Fermi velocity and lattice parameter a for a set of crystals of space group P4mm that contain ruthenium

For 13 crystals of space group P4mm that contain ruthenium, we calculated the Fermi velocity and lattice parameter a using r2SCAN as implemented in the unnamed code, and the results are collected here. We list the mean atomic mass for reference. It follows from the formula.

| crystal | mean Fermi velocity (×10⁵ m/s) | mean atomic mass (u) | a (Å) |
|---|---|---|---|
| Ti2CuRu | 2.8 | 65.1 | 3.163 |
| TiCuAgRu | 4.0 | 80.1 | 3.167 |
| CuRuMo2 | 2.7 | 89.1 | 3.182 |
| TiTaAlRu | 2.6 | 89.2 | 2.955 |
| TaAlNiRu | 3.0 | 91.9 | 3.044 |
| TiCuRuW | 4.1 | 99.1 | 3.123 |
| TaAlRhRu | 4.6 | 103.0 | 3.002 |
| NbAlPtRu | 4.0 | 104.0 | 2.931 |
| TiNbPtRu | 3.8 | 109.2 | 2.945 |
| TiAgRuW | 3.6 | 110.2 | 3.097 |
| NbCuPtRu | 3.9 | 113.2 | 3.222 |
| Ta2CuRu | 4.2 | 131.6 | 3.208 |
| NbPtIrRu | 4.4 | 145.3 | 2.746 |

In this set, the lattice parameter a spans 2.746 Å (NbPtIrRu) to 3.222 Å (NbCuPtRu). In this table, the mean atomic mass and the lattice parameter a show no clear relation. The 6 crystals that contain copper have a mean lattice parameter a of 3.178 Å, compared with 2.960 Å for the rest.

The calculations say nothing about whether each of these crystals can be made, and a few are so far only on paper.